For 8 crystals of space group P-1 we collect here the formation energy and band gap, obtained from calculations with PBEsol in Quantum ESPRESSO. It should be kept in mind that the mean atomic mass follows from the formula alone and is not a computed result.

```
crystal	mean atomic mass (u)	formation energy (eV/atom)	band gap (eV)
W3Mo	161.9	-0.005	0.000
Y4Al2Si4SnPb	70.7	-0.550	0.000
Na2ZrSe3	62.4	-1.235	1.165
CrWMo2B16	30.0	-0.217	0.000
MgAl4	26.4	0.011	0.000
V2O5	26.0	-2.307	1.845
LiMnO2	23.5	-1.917	0.944
KLi4NbO5	21.8	-2.291	4.031
```

There is a general tendency for the band gap to be smaller where the formation energy is higher. The tendency breaks down for Na2ZrSe3 and LiMnO2: Na2ZrSe3 has the higher formation energy of the two (-1.235 eV/atom against -1.917 eV/atom), yet its band gap (1.165 eV) is larger than that of LiMnO2 (0.944 eV). It is instructive to look at V2O5 and KLi4NbO5. Their formation energy hardly differs (-2.307 eV/atom, -2.291 eV/atom), but the band gap of V2O5 is 1.845 eV and that of KLi4NbO5 is 4.031 eV. The formation energy is highest for MgAl4 (0.011 eV/atom) and lowest for V2O5 (-2.307 eV/atom).